**Density and mean nearest-neighbour distance of crystals of space group I4/mmm**

Density and mean nearest-neighbour distance were calculated for 12 crystals of space group I4/mmm with PET-OMat-S in UPET and are collected below.

| crystal | density (g/cm³) | mean nearest-neighbour distance (Å) |
|---|---|---|
| Al4Ni | 3.8 | 2.626 |
| Cs5Sr2Bi3 | 4.6 | 3.837 |
| Sr4Ti3O10 | 4.9 | 2.125 |
| LiAg2BN2 | 5.1 | 1.944 |
| ScNi2Si2 | 5.2 | 2.406 |
| Ga2NiO4 | 5.7 | 1.826 |
| Ga4Ni | 6.4 | 2.456 |
| MnN | 6.8 | 2.031 |
| In4Ni | 7.5 | 2.914 |
| FeCo2Pd | 9.4 | 2.591 |
| RhRu4 | 12.1 | 2.658 |
| Co3Ni2Pt2 | 13.1 | 2.519 |

In this set, density does not follow mean nearest-neighbour distance in any clear way. Range of mean nearest-neighbour distance: from 1.826 Å for Ga2NiO4 to 3.837 Å for Cs5Sr2Bi3.